### Table of electron affinity, ionisation energy and band gap for sheets that contain tin

Below are calculated electron affinity, ionisation energy and band gap for 7 sheets that contain tin. Method: PBEsol+D3, program: GPAW. The crystal structures were relaxed with PBE+D3(BJ) beforehand.

```json
[
  {"crystal": "BaSnF4", "form": "2 layers", "electron affinity (eV)": 2.256, "ionisation energy (eV)": 5.61, "band gap (eV)": 3.352},
  {"crystal": "Mg2SnBr6", "form": "2 layers", "electron affinity (eV)": 3.543, "ionisation energy (eV)": 6.26, "band gap (eV)": 2.714},
  {"crystal": "SnO", "form": "3 layers", "electron affinity (eV)": 3.800, "ionisation energy (eV)": 4.21, "band gap (eV)": 0.406},
  {"crystal": "SnPbI4", "form": "single layer", "electron affinity (eV)": 3.860, "ionisation energy (eV)": 5.97, "band gap (eV)": 2.110},
  {"crystal": "SnS2", "form": "2 layers", "electron affinity (eV)": 5.193, "ionisation energy (eV)": 6.65, "band gap (eV)": 1.461},
  {"crystal": "SnSeS", "form": "3 layers", "electron affinity (eV)": 5.229, "ionisation energy (eV)": 5.98, "band gap (eV)": 0.751},
  {"crystal": "GeSn2Se6", "form": "2 layers", "electron affinity (eV)": 5.336, "ionisation energy (eV)": 5.66, "band gap (eV)": 0.325}
]
```

Of all the crystals here, GeSn2Se6 has the smallest band gap, 0.325 eV, and BaSnF4 the largest, 3.352 eV. Band gap and electron affinity tend to move in opposite directions here. The crystals with a larger band gap mostly show a smaller electron affinity. This does not hold for SnS2 and SnO, though: the band gap of SnS2 is larger (1.461 eV compared with 0.406 eV), yet its electron affinity is larger than that of SnO (5.193 eV compared with 3.800 eV).